The table below lists the maximum gap near the Fermi level and outward shift of the neighbours of 17 zinc vacancies, calculated with r2SCAN in the unnamed code.

| crystal | crystal structure | defect | max. gap near the Fermi level (eV) | mean outward shift of neighbours (Å) |
|---|---|---|---|---|
| ZnHg3Se2S2 | Pmm2 | Zn vacancy, cell of 31 atoms | 0.3 | −0.06 |
| HgZnTe2 | P6_3mc | Zn vacancy, cell of 31 atoms | 0.5 | −0.13 |
| Zn5Te3S2 | R3m | Zn vacancy (site 2 of 5), cell of 29 atoms | 0.6 | −0.21 |
| Zn7TeSe2S4 | R3m | Zn vacancy (site 4 of 7), cell of 41 atoms | 0.9 | −0.23 |
| ZnCd3HgSe5 | Cm | Zn vacancy, cell of 39 atoms | 0.9 | −0.09 |
| Mg2ZnCdO4 | P3m1 | Zn vacancy, cell of 31 atoms | 1.3 | 0.18 |
| Zn2CdSe3 | P6_3mc | Zn vacancy (site 1 of 2), cell of 47 atoms | 1.3 | −0.08 |
| ZnCdTe2 | P-4m2 | Zn vacancy, cell of 31 atoms | 1.5 | −0.12 |
| MgZn5Te3S3 | Pm | Zn vacancy (site 5 of 5), cell of 23 atoms | 1.5 | −0.14 |
| ZnO | rock salt | Zn vacancy, cell of 53 atoms | 1.7 | 0.13 |
| Zn3TeO6 | R3 | Zn vacancy (site 3 of 3), cell of 39 atoms | 2.0 | 0.15 |
| Zn2SeS | P3m1 | Zn vacancy (site 4 of 6), cell of 47 atoms | 2.0 | −0.04 |
| MgZnSeS | P3m1 | Zn vacancy (next to 3 S and 1 Se), cell of 47 atoms | 2.5 | 0.01 |
| MgZnO2 | R-3m | Zn vacancy, cell of 31 atoms | 3.2 | 0.11 |
| ZnF2 | P4_2/mnm | Zn vacancy, cell of 23 atoms | 4.8 | 0.17 |
| KZnF3 | cubic perovskite | Zn vacancy, cell of 34 atoms | 5.3 | 0.21 |
| RbZnF3 | cubic perovskite | Zn vacancy, cell of 34 atoms | 5.3 | 0.27 |

A positive relation between outward shift of the neighbours and maximum gap near the Fermi level is apparent. Crystals whose outward shift of the neighbours is larger generally have a larger maximum gap near the Fermi level, though not in every case. One departure from the trend concerns the Zn vacancy in ZnHg3Se2S2 and the Zn vacancy in MgZn5Te3S3. With −0.06 Å against −0.14 Å, the Zn vacancy in ZnHg3Se2S2 has the larger outward shift of the neighbours, but its maximum gap near the Fermi level (0.3 eV) is smaller than that of the Zn vacancy in MgZn5Te3S3 (1.5 eV). Another departure is seen for the Zn vacancy in Mg2ZnCdO4 relative to the Zn vacancy in Zn2SeS, where a larger outward shift of the neighbours of 0.18 Å, against −0.04 Å, is accompanied by a maximum gap near the Fermi level that is smaller (1.3 eV as opposed to 2.0 eV for the Zn vacancy in Zn2SeS).